With PBEsol in VASP, we calculate the elastic constants C12 of 16 crystals of four elements and list them below. The formula gives the mean atomic mass directly, independent of the calculations.

| crystal | structure | mean atomic mass (u) | C12 (GPa) |
|---|---|---|---|
| MgSnPbTe3 | P3m1 | 122.2 | 27 |
| MgZnCd2Te4 | P-4m2 | 103.1 | 24 |
| Cd4TeSe2S | P-42m | 95.9 | 45 |
| TaNbCN | P3m1 | 75.0 | 208 |
| BaSrPCl | P4/mmm | 72.8 | 36 |
| AlGaNiPd | P4mm | 65.5 | 150 |
| ZrNiRuSi2 | I-4m2 | 61.4 | 147 |
| Cs2YAgF6 | Fm-3m | 57.7 | 36 |
| ZrNb3C2N2 | P3m1 | 52.7 | 178 |
| La2CdSiO6 | R-3 | 51.4 | 131 |
| Mg2ZnCdS4 | P3m1 | 44.3 | 51 |
| Na2Mg2SbP | P4mm | 41.2 | 7 |
| SrTi2SnO6 | Fm-3m | 39.8 | 116 |
| Y2Sc5GaN8 | P4/mmm | 36.5 | 95 |
| Al4AsPN2 | P-42m | 30.2 | 74 |
| SrCaLi2H6 | P4/mmm | 14.8 | 11 |

We see no clear link between the mean atomic mass and the elastic constant C12 here. If we take the 4 crystals that contain magnesium, their elastic constant C12 averages 27 GPa. The rest average 102 GPa. TaNbCN has the highest elastic constant C12 in the table, 208 GPa, and Na2Mg2SbP has the lowest elastic constant C12, 7 GPa.